Listed: density and Debye temperature of 9 crystals of space group Pm, computed with MACE-MPA-0 in MACE 0.3.16. The mean atomic mass is not a calculated result. It follows from the formula.

<table>
<tr><th>crystal</th><th>density (g/cm³)</th><th>elastic Debye temperature (K)</th><th>mean atomic mass (u)</th></tr>
<tr><td>MnFe5Co2NiPt</td><td>9.62</td><td>349</td><td>71</td></tr>
<tr><td>Ni2Pd2SiGe3</td><td>8.18</td><td>322</td><td>72</td></tr>
<tr><td>ZrHf2NiSi4</td><td>7.92</td><td>358</td><td>77</td></tr>
<tr><td>CoNi3SiGe3</td><td>7.61</td><td>411</td><td>60</td></tr>
<tr><td>ZrHfTi4N6</td><td>7.21</td><td>661</td><td>45</td></tr>
<tr><td>TiMoCN</td><td>7.09</td><td>636</td><td>42</td></tr>
<tr><td>HfV2NiSi4</td><td>6.84</td><td>365</td><td>56</td></tr>
<tr><td>MgHg5Se3S3</td><td>6.63</td><td>160</td><td>113</td></tr>
<tr><td>InFeH2O4</td><td>5.13</td><td>562</td><td>30</td></tr>
</table>

At 661 K, the Debye temperature of ZrHfTi4N6 is the highest in the table. The lowest is that of MgHg5Se3S3, at 160 K. Where the mean atomic mass is higher, the Debye temperature is usually lower. Against this trend, the Debye temperature of ZrHfTi4N6 (661 K) is higher than that of InFeH2O4 (562 K), even though the mean atomic mass of ZrHfTi4N6 (45 u) is higher than that of InFeH2O4 (30 u). The mean Debye temperature is 361 K for the 5 crystals that contain nickel and 505 K for all others.

It is not shown by calculations of this kind that all these crystals can be made. Some have only been described on paper.